# Results for crystals of space group P6/mmm: volume per atom, minimum optical phonon frequency and maximum zone-centre phonon frequency without LO shift

Using GPAW at the r2SCAN level, we calculated the volume per atom, minimum optical phonon frequency and maximum zone-centre phonon frequency without LO shift of 14 crystals of space group P6/mmm. The table summarizes the results.

\begin{tabular}{lrrr}
\hline
crystal & volume per atom (Å³) & min. optical phonon at Γ (cm⁻¹) & max. phonon at Γ, no LO shift (cm⁻¹) \\
\hline
Li2Pd & 13.912 & -112 & 470.44 \\
IrPb & 21.340 & -111 & 168.73 \\
Ta & 18.513 & -100 & 152.78 \\
SrSi2 & 22.889 & -66 & 412.05 \\
CdCo & 17.394 & -32 & 286.85 \\
LiAu2 & 17.748 & -32 & 185.95 \\
LiZn2 & 14.634 & -25 & 303.01 \\
NaHg2 & 24.630 & 28 & 122.15 \\
BaSn5 & 30.412 & 30 & 126.78 \\
LaHg2 & 26.762 & 48 & 116.93 \\
Zn2Cd & 17.361 & 51 & 187.39 \\
NbAu2 & 17.429 & 52 & 171.84 \\
BaGa5 & 22.566 & 60 & 168.53 \\
HfB2 & 9.924 & 446 & 818.81 \\
\hline
\end{tabular}

The largest volume per atom belongs to BaSn5 (30.412 Å³), the smallest to HfB2 (9.924 Å³). In most cases, the maximum zone-centre phonon frequency without LO shift is lower where the volume per atom is larger. Compared with NbAu2, SrSi2 has a larger volume per atom, 22.889 Å³ against 17.429 Å³, and nevertheless a higher maximum zone-centre phonon frequency without LO shift, 412.05 cm⁻¹ against 171.84 cm⁻¹. Averaged over the 3 crystals that contain lithium, the volume per atom is 15.431 Å³. The remaining crystals average 20.838 Å³. The table reports imaginary phonon frequencies as negative numbers. A structure with such a frequency is not stable in the form considered.